**Table of maximum atomic spin moments for crystals of space group P-3m1**

The maximum atomic spin moments shown for these 9 crystals of space group P-3m1 come from LDA calculations run in VASP. All structures come from an earlier relaxation with PBE. No calculation is needed for the mean atomic mass, which the formula fixes.

```
crystal       mean atomic mass (u)  max. spin moment of an atom (μB)
Fe3Co4Ni2Ge3                 61.55                              2.69
VMnBi2                      130.96                              3.26
TiFeS2                       41.96                              2.18
TiCr3Fe4S8                   42.73                              2.76
VMnP2                        41.96                              1.47
Fe3Co4Ni2Si3                 50.41                              2.63
Ti3CrFe4S8                   42.22                              2.50
CrFeS2                       42.99                              2.84
Fe3Co4Ni2Sn3                 73.07                              2.78
```

The largest maximum atomic spin moment is found for VMnBi2 and the smallest for VMnP2, with 3.26 μB and 1.47 μB. In most cases, a crystal with a higher mean atomic mass also has a larger maximum atomic spin moment.

Compared with CrFeS2, Fe3Co4Ni2Ge3 has the higher mean atomic mass (61.55 u against 42.99 u) and still the smaller maximum atomic spin moment (2.69 μB against 2.84 μB). A near match in mean atomic mass (41.96 u for VMnP2, 42.22 u for Ti3CrFe4S8) comes with a clear gap in maximum atomic spin moment (1.47 μB against 2.50 μB). In the series Fe3Co4Ni2Si3 2.63 μB, Fe3Co4Ni2Ge3 2.69 μB, Fe3Co4Ni2Sn3 2.78 μB, one element moves down its group and the maximum atomic spin moment rises at each step.

Calculations of this kind do not show whether all of these crystals can be made, and some exist only on paper.